For 13 crystals of three elements, the maximum atomic spin moments were calculated with rVV10 using VASP 6.6.1. The results are collected in the following table. The underlying structures are those obtained from an earlier relaxation with PBEsol. No calculation is involved in the mean atomic mass, which is fixed by the chemical formula.

```
crystal,structure,mean atomic mass (u),max. spin moment of an atom (μB)
FeNi6Pt,Cmcm,75,2.831
Fe2CoPd,P4/mmm,69,2.742
MnAl2Ir,P4/mmm,75,1.553
SrRuO3,I4/mcm,47,1.285
Fe2CoNi,P4/mmm,57,2.648
SrMnBi2,I4/mmm,140,3.640
MnCoPd2,C2/m,82,3.516
MnAlFe2,Heusler,48,2.072
MnAlGe,P4/nmm,52,1.729
Fe2CoNi,Heusler,57,2.650
MnGaFe2,Heusler,59,2.173
MnFe2Sn,P4/mmm,71,2.656
VPO4,Cmmm,24,1.361
```

Among the entries, SrMnBi2 has the largest maximum atomic spin moment, at 3.640 μB, and SrRuO3 has the smallest maximum atomic spin moment, at 1.285 μB. Crystals with a larger maximum atomic spin moment tend to have a higher mean atomic mass as well, although the relation is not strict. Against this tendency, Fe2CoNi (Heusler) has a larger maximum atomic spin moment than MnAl2Ir (2.650 μB and 1.553 μB) but a lower mean atomic mass (57 u and 75 u).